In this experiment 11 films with (11-20) faces that contain arsenic were calculated with PBE in VASP, and their ionisation energy, electron affinity, surface energy and minimum direct gap are set out below.

| crystal | crystal structure | film | ionisation energy (eV) | electron affinity (eV) | surface energy (J/m²) | minimum direct gap (eV) |
|---|---|---|---|---|---|---|
| In4AsP2N(11-20) | R3m | 8.2 Å | 5.17 | 4.439 | 0.376 | 0.73 |
| Al3SbAs2(11-20) | P3m1 | 8.3 Å | 5.10 | 4.161 | 0.572 | 1.19 |
| Al4InAs2P3(11-20) | R3m | 8.0 Å | 5.50 | 4.161 | 0.700 | 1.55 |
| In2SbAs(11-20) | P3m1 | 9.1 Å | 4.89 | 4.025 | 0.296 | 0.87 |
| GaAs(11-20) | wurtzite | 10.1 Å | 5.10 | 4.008 | 0.480 | 1.09 |
| AlGa3Sb2As2(11-20) | P3m1 | 8.4 Å | 4.97 | 3.918 | 0.396 | 1.24 |
| Ga4InAs5(11-20) | R3m | 8.3 Å | 4.95 | 3.917 | 0.489 | 1.03 |
| AlIn4Sb3As2(11-20) | R3m | 4.5 Å | 4.99 | 3.715 | 0.320 | 1.49 |
| In5Sb2As2P(11-20) | R3m | 4.5 Å | 5.03 | 3.697 | 0.307 | 1.55 |
| Al5SbAs3P(11-20) | R3m | 4.1 Å | 5.58 | 3.696 | 0.512 | 1.95 |
| AlIn4As4P(11-20) | R3m | 4.3 Å | 5.28 | 3.578 | 0.396 | 1.73 |

The minimum direct gap ranges from 0.73 eV for In4AsP2N(11-20) to 1.95 eV for Al5SbAs3P(11-20). Sorting the table by electron affinity shows the minimum direct gap decreasing for the most part.

An exception is Al4InAs2P3(11-20): its electron affinity is larger than that of Ga4InAs5(11-20) (4.161 eV against 3.917 eV), yet its minimum direct gap is larger (1.55 eV against 1.03 eV). The 6 crystals that contain aluminium have a mean minimum direct gap of 1.52 eV, the remainder one of 1.05 eV.